# Table: lattice parameter b and volume per atom of crystals of space group Pm that contain selenium

Calculations with PBE+D3(BJ) in VASP gave the lattice parameter b and volume per atom listed here. The table holds 16 crystals of space group Pm that contain selenium.

```
crystal        b (Å)  volume per atom (Å³)
Bi2SbAsTe5Se    4.22                30.792
Nb2SeS3         3.33                19.193
Nb2W2Se7S       3.34                20.163
Bi3SbTe4Se2     4.27                31.278
ScSb3Te5Se      4.17                30.053
NbSn3Se4S4      3.63                24.082
NbW2MoSe5S3     3.27                19.200
Bi4Sb4TeSe5S6   4.03                26.325
TaPt3Se6S2      3.61                20.261
Bi4Sb4TeSe6S5   4.04                26.594
GaIn3Se3S       3.93                27.325
VW3Te2Se6       3.34                20.803
Bi2Sb2Se5S      4.05                26.810
Pt2Re2TeSe7     3.24                20.465
Zr2TeSe2S       3.73                25.194
Sn4Te7Se        4.24                30.267
```

There is a tendency here. A larger lattice parameter b mostly means a larger volume per atom. Compare Nb2SeS3 with Pt2Re2TeSe7. Nb2SeS3 has the larger lattice parameter b: 3.33 Å against 3.24 Å. Its volume per atom is smaller, though: 19.193 Å³ against 20.465 Å³. Bi4Sb4TeSe6S5 and GaIn3Se3S are another exception. The lattice parameter b of Bi4Sb4TeSe6S5 is larger, 4.04 Å against 3.93 Å. Yet its volume per atom is smaller: 26.594 Å³ against 27.325 Å³. Bi3SbTe4Se2 has the largest lattice parameter b, at 4.27 Å. Pt2Re2TeSe7 has the smallest, at 3.24 Å.

Not all of these crystals need to exist in practice. Calculations like these do not settle that, and some are only on paper.